# Crystals of space group P3m1 compared by elastic constant C12, shear modulus, longitudinal speed of sound and elastic constant C33

We calculated the elastic constant C12, shear modulus, longitudinal speed of sound and elastic constant C33 of 7 crystals of space group P3m1 with PET-MAD-S 1.6 in UPET, and the table summarizes the results.

| crystal | C12 (GPa) | shear modulus (GPa) | longitudinal speed of sound (km/s) | C33 (GPa) |
|---|---|---|---|---|
| Hg4TeSeS2 | 39 | 14.1 | 2.9 | 81.3 |
| Al2AsP | 50 | 44.0 | 6.6 | 160.8 |
| ScGa5N6 | 117 | 82.4 | 7.2 | 336.4 |
| Hf3TiAl2C2 | 48 | 113.3 | 5.7 | 245.1 |
| Hf2MoCN2 | 156 | 117.5 | 5.7 | 359.3 |
| Zr2MoCN2 | 176 | 121.1 | 7.3 | 392.1 |
| Ti2MoCN2 | 178 | 126.6 | 8.2 | 412.4 |

The shear modulus is highest for Ti2MoCN2 (126.6 GPa) and lowest for Hg4TeSeS2 (14.1 GPa). The shear modulus and the elastic constant C33 tend to go together in this table: a higher shear modulus usually comes with a higher elastic constant C33. Hf3TiAl2C2 and ScGa5N6 go against this trend. Hf3TiAl2C2 has the higher shear modulus of the two (113.3 GPa against 82.4 GPa), yet its elastic constant C33 (245.1 GPa) is lower than that of ScGa5N6 (336.4 GPa). The mean shear modulus is 119.6 GPa for the 4 crystals that contain carbon and 46.8 GPa for all others. For Ti2MoCN2 126.6 GPa, Zr2MoCN2 121.1 GPa, Hf2MoCN2 117.5 GPa, where one element moves down its group and the rest is unchanged, the shear modulus decreases with each step.